### On the band gap and formation energy of crystals of space group Cm

For 8 crystals of space group Cm, the table gives the band gap and formation energy as calculated with PBE in VASP.

```
crystal,band gap (eV),formation energy (eV/atom)
Ge7SnC4,0.0,0.63
Cd2Hg3Te4Se,0.0,-0.29
In2Ni3Au2,0.0,-0.04
Al4Ga4P7N,0.3,-0.47
Sc2Ge2Te5,0.7,-0.68
Al2Ga2P3N,1.0,-0.52
Al3In2BN6,1.6,-0.58
Sc3GaO6,3.6,-3.03
```

Crystals with a larger band gap tend to have a lower formation energy, though not without exception. Al2Ga2P3N and Sc2Ge2Te5 go against this tendency: Al2Ga2P3N has the larger band gap of the two (1.0 eV against 0.7 eV), yet its formation energy, -0.52 eV/atom, is higher than that of Sc2Ge2Te5, -0.68 eV/atom. Among the crystals, 3 contain gallium. Their band gaps average 1.6 eV, those of the others 0.5 eV.

Measured band gaps usually exceed those calculated with PBE. Not all of the crystals considered here are known to be obtainable, since calculations of this kind cannot decide the question, and some exist only on paper.